The minimum direct gap and formation energy of 17 crystals of three elements follow, all computed in SIESTA 5.4.2 with RPBE.

```
crystal           minimum direct gap (eV)  formation energy (eV/atom)
ZrHfO4 (P2_1)                        3.78                       -3.48
Mg2SiO4 (spinel)                     4.41                       -2.56
Al5AgSe8 (F-43m)                     0.28                       -0.77
WSnO5 (Pmn2_1)                       1.44                       -1.59
Sc3Al2N5 (C2/m)                      1.59                       -1.56
KScO2 (R-3m)                         4.15                       -2.71
ZrSi3C4 (R3m)                        1.10                       -0.08
TiSi3C4 (R3m)                        1.56                       -0.16
ScAlN2 (Pna2_1)                      3.12                       -1.54
HfSnO4 (P-4m2)                       1.53                       -2.29
PdPtF8 (C2)                          0.58                       -1.31
HfSiO4 (F-43m)                       5.36                       -2.87
Sc3In2N5 (C2/m)                      1.62                       -1.01
MgSiN2 (P3m1)                        1.26                       -0.76
ScAlN2 (P3m1)                        3.24                       -1.47
ZrSiO4 (Pmc2_1)                      3.03                       -2.68
B2SbP (P3m1)                         1.08                        0.15
```

The largest minimum direct gap belongs to HfSiO4 (5.36 eV), the smallest to Al5AgSe8 (0.28 eV). Crystals with a higher formation energy tend to have a smaller minimum direct gap. Exceptions exist, among them TiSi3C4 and PdPtF8. The formation energy of TiSi3C4 is higher (-0.16 eV/atom versus -1.31 eV/atom), while its minimum direct gap is larger (1.56 eV versus 0.58 eV). Splitting the table gives a mean minimum direct gap of 3.39 eV for the 7 crystals that contain oxygen and 1.54 eV for the rest.